# Crystals that contain beryllium: calculated density and volume per atom

Each row of the table below is one of 13 crystals that contain beryllium. The columns give the density and volume per atom, which we calculated with PBEsol in VASP 6.6.1.

| crystal | structure | density (g/cm³) | volume per atom (Å³) |
|---|---|---|---|
| HfBe5 | P6/mmm | 6.2 | 10.0 |
| Be2Ru | P6_3/mmc | 7.0 | 9.4 |
| VBe2 | P6_3/mmc | 4.0 | 9.5 |
| BeCdO2 | Pmn2_1 | 6.2 | 10.4 |
| Na2BeSiO4 | Pc | 2.8 | 10.8 |
| Be4CdSe5 | I-4m2 | 4.8 | 18.9 |
| BeHg3O4 | I-42m | 10.0 | 14.0 |
| Be3CdTe4 | Cm | 5.4 | 24.9 |
| Zn2BeHgTe4 | I-42m | 6.3 | 27.9 |
| BeCd2Se3 | P3m1 | 5.4 | 24.3 |
| Mg3ZnBe2Cd2S8 | P2 | 3.3 | 20.2 |
| BeTe | NiAs type | 6.0 | 18.8 |
| BeCd5SeS5 | Cm | 4.8 | 23.3 |

In this set of crystals, the density told us little about the volume per atom. We saw no clear pattern between them. We used a simple rule for density. It is the mean atomic mass divided by the volume per atom, and if the mass is in u and the volume in Å³, multiplying by 1.6605 converts the result to g/cm³. The density was highest for BeHg3O4 at 10.0 g/cm³ and lowest for Na2BeSiO4 at 2.8 g/cm³.